Using GPAW, the band gaps were calculated at the HSE06@PBE level for 13 crystals that contain ruthenium, and the values are summarised in the following table. Structural relaxation had been performed separately, using PBE, before the properties were calculated. Mean atomic masses were computed from the chemical formulae and do not depend on the calculations.

| crystal | band gap (eV) | mean atomic mass (u) |
|---|---|---|
| RuTeSe (Pmn2_1) | 1.13 | 103 |
| RuAs2 (Pnnm) | 0.94 | 84 |
| RuS2 (Pa-3) | 1.52 | 55 |
| Sr2LaRuO6 (R-3) | 2.32 | 51 |
| In3Ru (P4_2/mnm) | 0.59 | 111 |
| LiRuF6 (R-3) | 3.53 | 28 |
| Sr2YRuO6 (R-3) | 2.18 | 46 |
| RuTe2 (Pnnm) | 0.93 | 119 |
| BaSrLaRuO6 (R3) | 2.29 | 56 |
| RuSe2 (Pa-3) | 1.06 | 86 |
| RuP4 (P-1) | 1.90 | 45 |
| RuSi (zinc blende) | 0.36 | 65 |
| ZrRuN2 (R-3m) | 1.66 | 55 |

At 3.53 eV, the band gap of LiRuF6 is the largest in the set. The smallest value, 0.36 eV, belongs to RuSi. Broadly speaking, the band gap and the mean atomic mass move in opposite directions: where the former is larger, the latter is usually lower. RuTeSe and RuSi depart from this pattern: with 1.13 eV against 0.36 eV, RuTeSe has the larger band gap, yet its mean atomic mass of 103 u is higher than the 65 u found for RuSi. Of the crystals in the table, 3 contain oxygen. Their mean band gap is 2.26 eV, whereas the remaining crystals average 1.36 eV. Whether all of these crystals can be prepared is not something the present calculations can decide, and several exist only on paper.